**The gap between filled and empty levels, maximum shift of a host atom and outward shift of the neighbours of some point defects in crystals that contain germanium**

The table gives calculated values for 8 point defects in crystals that contain germanium. It shows the gap between filled and empty levels, maximum shift of a host atom and outward shift of the neighbours. We used PBE+D3(BJ) in GPAW for all of them.

| crystal | crystal structure | defect | gap between filled and empty levels (eV) | max. shift of a host atom (Å) | mean outward shift of neighbours (Å) |
|---|---|---|---|---|---|
| GaGeTe | R-3m | Te-on-Ge antisite, cell of 24 atoms | 0.000 | 0.3 | 0.281 |
| GeSnSe3S | P3m1 | Se vacancy (site 3 of 3), cell of 23 atoms | 0.000 | 0.1 | 0.139 |
| GeSeS | P3m1 | Se-on-S antisite (site 1 of 2), cell of 24 atoms | 0.000 | 0.0 | 0.025 |
| Ge2CO2 | I-4m2 | Ge vacancy, cell of 24 atoms | 0.089 | 0.7 | −0.034 |
| GaTlGe2Te2 | R3m | Ge-on-Tl antisite, cell of 24 atoms | 0.000 | 0.2 | −0.139 |
| GeS2 | P4_2/nmc | Ge vacancy, cell of 23 atoms | 0.023 | 1.7 | −0.306 |
| GeSn2Se6 | C2/m | Sn vacancy, cell of 26 atoms | 0.141 | 2.3 | −0.429 |
| HfGeTe4 | Cmc2_1 | Te vacancy (site 2 of 4), cell of 35 atoms | 0.380 | 2.0 | −0.565 |

Crystals with a larger maximum shift of a host atom mostly have a larger gap between filled and empty levels as well. This is a trend, not a strict rule. The Ge vacancy in GeS2 does not fit the trend when compared with the Ge vacancy in Ge2CO2. It has the larger maximum shift of a host atom of the two (1.7 Å and 0.7 Å). However, its gap between filled and empty levels is smaller (0.023 eV and 0.089 eV). 3 crystals in the table contain sulfur. Their mean gap between filled and empty levels is 0.008 eV. The other crystals have a mean gap between filled and empty levels of 0.122 eV.